### Elastic constant C12 and mean nearest-neighbour distance of crystals of the Cu3Au type

We worked through 11 crystals of the Cu3Au type in the chgnet package, computing the elastic constant C12 and mean nearest-neighbour distance of each with CHGNet 0.3.0, and the results went into the table below.

```
crystal  C12 (GPa)  mean nearest-neighbour distance (Å)
LaPd3         94.6                                 2.99
Au3Pd        141.1                                 2.91
GaFe3         91.8                                 2.57
Ru3Mo        260.3                                 2.73
Ni3Si        196.4                                 2.47
Pt3Pb        171.6                                 2.92
YIn3          45.5                                 3.29
Cd3Pd         78.8                                 3.01
MgPd3        117.9                                 2.81
GdIn3         54.4                                 3.31
ZnAg3         83.7                                 2.90
```

We saw elastic constant C12 run against mean nearest-neighbour distance in the main, so that a larger mean nearest-neighbour distance usually went with a lower elastic constant C12. Take Pt3Pb and GaFe3. Pt3Pb had a larger mean nearest-neighbour distance (2.92 Å vs. 2.57 Å) but a higher elastic constant C12 (171.6 GPa vs. 91.8 GPa), which went against the trend. The highest elastic constant C12 in the table belonged to Ru3Mo (260.3 GPa), and the lowest elastic constant C12 belonged to YIn3 (45.5 GPa).